### Elastic constant C11 and Young's modulus for a set of crystals that contain iron

Here we look at 8 crystals that contain iron. For each one, the elastic constant C11 and Young's modulus were calculated with PET-OMat-S, using UPET 0.3.1.

```
crystal   structure  C11 (GPa)  Young's modulus (GPa)
NaFe2Sb2     I4/mmm       40.7                     29
Fe2Co7Pd       P3m1      244.0                    142
FeCo3Se8        R-3      199.4                    171
Fe4CoNi5     P4/mmm      334.6                    221
FeCo6Pt       Fm-3m      246.9                    225
InFe3C        Pm-3m      288.2                    229
Sc5FeN6       P-3m1      388.5                    345
CrFeB4        P-6m2      428.8                    472
```

The Young's modulus ranges from 29 GPa for NaFe2Sb2 up to 472 GPa for CrFeB4. The Young's modulus and the elastic constant C11 tend to rise together in this table, although not without exception. Not every pair follows this. The elastic constant C11 of FeCo3Se8 (199.4 GPa) is lower than that of Fe2Co7Pd (244.0 GPa), even though FeCo3Se8 has a higher Young's modulus, 171 GPa against 142 GPa.